### Data set on crystals of three elements: Fermi velocity and maximum atomic spin moment

The table below lists the Fermi velocity and maximum atomic spin moment of 7 crystals of three elements, as calculated with revPBE in VASP.

| crystal | structure | mean Fermi velocity (×10⁵ m/s) | max. spin moment of an atom (μB) |
|---|---|---|---|
| PdMoSi | half-Heusler | 1.877 | 1.63 |
| TiCo2Mo | Heusler | 3.168 | 1.44 |
| Hf2TiMo | Heusler | 3.149 | 0.00 |
| GaFe2Au | P4/mmm | 2.838 | 2.60 |
| CoMoSi | half-Heusler | 1.805 | 0.47 |
| NiMoSi | half-Heusler | 1.948 | 1.20 |
| VFeC | P3m1 | 2.245 | 1.32 |

When the maximum atomic spin moment is compared with the Fermi velocity across the table, no systematic trend emerges. For TiCo2Mo and Hf2TiMo, the Fermi velocities agree closely (3.168 ×10⁵ m/s and 3.149 ×10⁵ m/s), while the maximum atomic spin moment is 1.44 μB for the first and 0.00 μB for the second. The Fermi velocities range from 1.805 ×10⁵ m/s for CoMoSi to 3.168 ×10⁵ m/s for TiCo2Mo.